Computed with r2SCAN (unnamed code): band gap, mean nearest-neighbour distance and maximum zone-centre phonon frequency without LO shift for 6 crystals that contain indium.

\begin{tabular}{lrrr}
\hline
crystal & band gap (eV) & mean nearest-neighbour distance (Å) & max. phonon at Γ, no LO shift (cm⁻¹) \\
\hline
Al2InN3 (P6\_3mc) & 1.7 & 1.92 & 860.06 \\
Al3In2N5 (Immm) & 2.6 & 2.09 & 748.41 \\
AlInCu2O4 (P-3m1) & 1.0 & 1.90 & 761.61 \\
In4SbAsP2 (I-42m) & 0.3 & 2.62 & 302.87 \\
Al2GaInP4 (P-4m2) & 1.9 & 2.40 & 461.93 \\
In7Au4Sb (P-43m) & 0.0 & 2.85 & 145.79 \\
\hline
\end{tabular}

Al2InN3 tops the table in maximum zone-centre phonon frequency without LO shift with 860.06 cm⁻¹, while In7Au4Sb sits at the bottom with 145.79 cm⁻¹. Where the maximum zone-centre phonon frequency without LO shift is higher, the mean nearest-neighbour distance is mostly smaller. Al2InN3 breaks the pattern relative to AlInCu2O4, with a higher maximum zone-centre phonon frequency without LO shift (860.06 cm⁻¹ vs 761.61 cm⁻¹) but a larger mean nearest-neighbour distance (1.92 Å vs 1.90 Å).